**Band gaps of crystals that contain gallium**

Here we compare band gaps for 16 crystals that contain gallium. The values come from calculations with B3LYP, run in VASP. Each crystal structure was first relaxed with PBE, then used in these calculations. Mean atomic mass needs no calculation. The formula alone gives it.

```
crystal       structure  mean atomic mass (u)  band gap (eV)
Al4Ga4Sb5As3       P3m1                    76           0.51
Ga3SbAsP           Imm2                    73           1.11
Ga3Sb2P          C222_1                    81           1.18
Al2GaSb2As         P3m1                    74           1.38
Ga3As2P            P3m1                    65           1.64
GaCuSeS              Cc                    61           1.76
GaCo4AuS8         F-43m                    54           1.86
Ga5As2P3          I-4m2                    59           1.93
Sc2GaN3           P-3m1                    34           2.37
YScGaN3            P3m1                    41           2.38
AlGaIn2P4         P-42m                    56           2.38
GaN            P6_3/mmc                    42           2.76
AlGaCu2O4         P-3m1                    36           3.13
YSc2AlGaInN6         C2                    40           3.27
ScAl2GaN4          P3m1                    28           4.49
Al2GaN3          Cmc2_1                    28           5.09
```

- Mean atomic mass and band gap tend to move in opposite directions. Where the mean atomic mass is higher, the band gap is mostly smaller.
- One exception is GaN compared with Sc2GaN3. The mean atomic mass of GaN is higher (42 u against 34 u). Its band gap, 2.76 eV, is still larger than the 2.37 eV of Sc2GaN3.
- Compare the two ends. Al2GaN3 shows the largest band gap, 5.09 eV. Al4Ga4Sb5As3 shows the smallest band gap, 0.51 eV.